The table lists the maximum atomic spin moment and gap between filled and empty levels of 19 bismuth-doped crystals, calculated with PBEsol in Quantum ESPRESSO 7.5.

```
crystal     crystal structure                                                             defect  max. spin moment of an atom (μB)  gap between filled and empty levels (eV)
Si2GeSnO8                Cmmm                                         Bi-doped, cell of 48 atoms                              0.12                                     0.000
BaZr2PbO6                Pmm2                                         Bi-doped, cell of 40 atoms                              0.12                                     0.000
TaNbN2                  P-6m2                                         Bi-doped, cell of 48 atoms                              0.01                                     0.000
Si2GeN4                    Cc                                         Bi-doped, cell of 28 atoms                              0.16                                     0.000
MgGa2GeN4                Pmm2  Bi-doped, +2% biaxial strain in the (001) plane, cell of 32 atoms                              0.17                                     0.000
ZrHfGe2O8                 I-4                                         Bi-doped, cell of 24 atoms                              0.14                                     0.000
Sr3HfTi2O9               Cmmm                                         Bi-doped, cell of 30 atoms                              0.14                                     0.029
Li2TiSiO5              P4/nmm                                         Bi-doped, cell of 36 atoms                              0.18                                     0.082
Sr3ZrTi2O9              P-3m1                                         Bi-doped, cell of 45 atoms                              0.12                                     0.112
AgCSN                    C2/c                                         Bi-doped, cell of 32 atoms                              0.08                                     0.124
GeSnS4                    I-4                                         Bi-doped, cell of 30 atoms                              0.12                                     0.176
Mg2TiSiO6                  R3                                         Bi-doped, cell of 40 atoms                              0.17                                     0.193
In2Si2O7                 C2/m                                         Bi-doped, cell of 33 atoms                              0.21                                     0.257
SiGe2SnO8                  C2                                         Bi-doped, cell of 24 atoms                              0.23                                     0.264
Sr2TiO4                I4/mmm                                         Bi-doped, cell of 35 atoms                              0.17                                     0.272
Li2TiGeO5              P4/nmm                                         Bi-doped, cell of 36 atoms                              0.16                                     0.366
LiTaGeO5                 C2/c                                         Bi-doped, cell of 32 atoms                              0.20                                     0.403
KAlGeO4                  P31c                                         Bi-doped, cell of 42 atoms                              0.20                                     0.470
Y2Si2O7                  C2/m                                         Bi-doped, cell of 33 atoms                              0.28                                     0.519
```

Where the gap between filled and empty levels is larger, the maximum atomic spin moment is usually larger as well. Bi-doped GeSnS4 and Bi-doped MgGa2GeN4 run against this tendency: Bi-doped GeSnS4 has the larger gap between filled and empty levels (0.176 eV against 0.000 eV), yet its maximum atomic spin moment is smaller (0.12 μB against 0.17 μB). Averaged over the 4 crystals that contain nitrogen, the gap between filled and empty levels is 0.031 eV, against 0.210 eV for the rest.